Calculated values of the maximum atomic spin moment and gap between filled and empty levels for 9 point defects in crystals that contain arsenic are summarized below. The calculations used mBJ as implemented in VASP. The crystal structures had been relaxed with PBE before these calculations.

```
crystal     crystal structure                                                             defect  max. spin moment of an atom (μB)  gap between filled and empty levels (eV)
KMgAs                    Pmmn  Bi-doped, −3% biaxial strain in the (100) plane, cell of 24 atoms                              0.31                                     0.069
RuSbAs                 Pmn2_1                    12.5% Mn, −1% biaxial strain in the (010) plane                              2.81                                     0.124
AlGaSbAs                 Pmm2                      25% Ti, −3% biaxial strain in the (001) plane                              0.75                                     0.127
Ga5InAs5P                  Cm                   P-on-Ga antisite (site 2 of 5), cell of 36 atoms                              0.00                                     0.168
Al6Sb2As3P                 Cm                         As vacancy (site 3 of 3), cell of 35 atoms                              0.04                                     0.193
Al3As2N                 I-4m2                                         Si-doped, cell of 30 atoms                              0.16                                     0.283
Al4GaAsP4                  Cm                         Al vacancy (site 4 of 4), cell of 29 atoms                              0.33                                     0.325
Na2LiGaAs2               Cmce                                         Sn-doped, cell of 24 atoms                              0.43                                     0.454
Li2BiAsO6                  R3                                  Bi interstitial, cell of 41 atoms                              0.24                                     1.035
```

Among these crystals, RuSbAs with 12.5% Mn has the largest maximum atomic spin moment, 2.81 μB, and the P-on-Ga antisite in Ga5InAs5P the smallest, 0.00 μB. The data give no clear sign that the maximum atomic spin moment depends on the gap between filled and empty levels. Averaged over the 3 crystals that contain antimony, the maximum atomic spin moment is 1.20 μB. For the remaining crystals, the average is 0.24 μB.